## Electronic permittivity and volume per atom of crystals that contain barium

Below are electronic permittivity and volume per atom of 12 crystals that contain barium. All values were calculated with r2SCAN in the unnamed code.

```
crystal                    electronic relative permittivity  volume per atom (Å³)
Ba3P2O8 (R-3m)                                         3.11                  14.7
BaBr2 (Pnma)                                           3.42                  34.6
BaCaZr2O6 (Amm2)                                       4.27                  14.5
BaCaO4 (Cmmm)                                          3.31                  14.6
Ba2TaAlO6 (Fm-3m)                                      4.31                  12.7
BaSrZr2O6 (I-42m)                                      4.37                  14.4
Ba2LaSbO6 (Fm-3m)                                      4.00                  16.3
BaCaW2S8 (I-4)                                         5.63                  26.6
BaZr2SnO6 (Pmm2)                                       4.91                  14.8
Ba2ScTaO6 (P4/mmm)                                     4.65                  14.0
BaCu2O2 (I4_1/amd)                                     5.54                  16.5
BaSnO3 (cubic perovskite)                              4.35                  14.1
```

The electronic permittivity is highest for BaCaW2S8, at 5.63, and lowest for Ba3P2O8, at 3.11. No clear trend links the volume per atom to the electronic permittivity in these crystals. BaCaO4 and BaSrZr2O6 have nearly the same volume per atom, 14.6 Å³ and 14.4 Å³, but their electronic permittivity differs clearly: 3.31 against 4.37.